## Computed formation energy and effective electron mass of crystals that contain germanium

Each row holds one of 13 crystals that contain germanium. The columns give formation energy and effective electron mass. The values come from calculations with r2SCAN in VASP 6.6.1.

| crystal | formation energy (eV/atom) | electron mass (mₑ) |
|---|---|---|
| Sc2GeS4 (I-4m2) | -1.534 | 0.49 |
| Ge2SnO6 (C2) | -1.680 | 0.40 |
| Si14GeSn (P-4m2) | 0.045 | 0.27 |
| MgGe2O5 (P-1) | -2.162 | 0.33 |
| GeSnS4 (P222_1) | -0.414 | 0.47 |
| Si5GeSn2 (P-42m) | 0.124 | 0.14 |
| HfGeO4 (P6_3mc) | -2.665 | 0.70 |
| Cs4GeSnCl12 (R-3m) | -1.718 | 0.70 |
| Ti2SiGeO8 (C2/m) | -2.838 | 0.74 |
| HfSi2GeO8 (P2) | -2.722 | 0.54 |
| MgGe2SnO7 (C2) | -2.073 | 0.32 |
| Ge3N4 (I-43d) | -0.146 | 0.22 |
| Mg2GePbO4 (Cm) | -1.822 | 1.12 |

The table shows a tendency. As the formation energy grows, the effective electron mass mostly falls. The tendency fails for Sc2GeS4 and MgGe2SnO7. The formation energy is -1.534 eV/atom for Sc2GeS4 and -2.073 eV/atom for MgGe2SnO7. The effective electron mass is 0.49 mₑ for Sc2GeS4 and 0.32 mₑ for MgGe2SnO7, so that of Sc2GeS4 is larger. Of the crystals in the table, Mg2GePbO4 has the largest effective electron mass, at 1.12 mₑ. The smallest effective electron mass belongs to Si5GeSn2, at 0.14 mₑ.